Calculated with PBEsol in the unnamed plane-wave code, the electron mean free path at 300 K, volume per atom, basal-plane phonon-limited resistivity at 300 K and maximum zone-centre phonon frequency without LO shift of 13 crystals of three elements are listed here.

| crystal | electron mean free path at 300 K (nm) | volume per atom (Å³) | basal-plane phonon-limited resistivity at 300 K (μΩ cm) | max. phonon at Γ, no LO shift (cm⁻¹) |
|---|---|---|---|---|
| AlCu2Pt (P-3m1) | 15 | 13.3 | 4.96 | 330.8 |
| Al3Ni2Ag (P4/mmm) | 17 | 13.1 | 6.69 | 355.7 |
| In4AgAu (P4/mmm) | 14 | 23.4 | 8.22 | 151.0 |
| TiAl2Ru3 (P4/mmm) | 8 | 13.5 | 10.52 | 344.1 |
| Zr4CN3 (I4/mmm) | 8 | 12.0 | 11.51 | 574.8 |
| HfNbC2 (I4_1/amd) | 6 | 11.6 | 18.39 | 621.7 |
| ZrTiN2 (P4/mmm) | 3 | 10.7 | 21.27 | 582.3 |
| Nb5MoN6 (P-6m2) | 8 | 10.3 | 22.51 | 661.6 |
| Pt3Ru3W2 (P-6m2) | 7 | 14.4 | 24.03 | 233.8 |
| CaGe2Sn2 (P-3m1) | 8 | 25.4 | 26.54 | 163.4 |
| Ta2Nb4C3 (P-3m1) | 11 | 13.8 | 27.38 | 647.3 |
| TaRuGe (P4/nmm) | 4 | 15.6 | 33.60 | 272.6 |
| Y3Mg2Al (P-3m1) | 3 | 25.0 | 52.97 | 241.6 |

Crystals with a higher basal-plane phonon-limited resistivity at 300 K mostly have a shorter electron mean free path at 300 K. Ta2Nb4C3 and HfNbC2 go against this tendency. The basal-plane phonon-limited resistivity at 300 K of Ta2Nb4C3 is 27.38 μΩ cm and that of HfNbC2 is 18.39 μΩ cm, but the electron mean free path at 300 K of Ta2Nb4C3, 11 nm, is longer than that of HfNbC2, 6 nm.